Calculated maximum atomic spin moments of crystals of three elements

Calculations with PBE, run in SIESTA, supplied the maximum atomic spin moments of the 8 crystals of three elements collected in the table below. All values refer to crystal structures that were relaxed beforehand with PBEsol. One column stands apart: the mean atomic mass is read off the formula, not obtained from the calculations.

| crystal | mean atomic mass (u) | max. spin moment of an atom (μB) |
|---|---|---|
| Mg3Co5O8 (Pm) | 31.0 | 2.62 |
| NbVO4 (I4_1md) | 34.6 | 1.63 |
| HfVO4 (Cmmm) | 48.9 | 1.01 |
| Nb3CrS6 (P6_322) | 52.3 | 2.83 |
| Fe3Co4Ni (Amm2) | 57.7 | 2.54 |
| InMo4S8 (F-43m) | 58.1 | 0.12 |
| Co2NiCu (P3m1) | 60.0 | 1.60 |
| Cr3Te2Se (P-6m2) | 81.7 | 4.26 |

InMo4S8 has the smallest maximum atomic spin moment in the table (0.12 μB), and Cr3Te2Se the largest (4.26 μB). The maximum atomic spin moment and the mean atomic mass show no clear connection in this table. A near tie in maximum atomic spin moment (1.63 μB for NbVO4, 1.60 μB for Co2NiCu) does not carry over to the mean atomic mass, which is 34.6 u for NbVO4 and 60.0 u for Co2NiCu.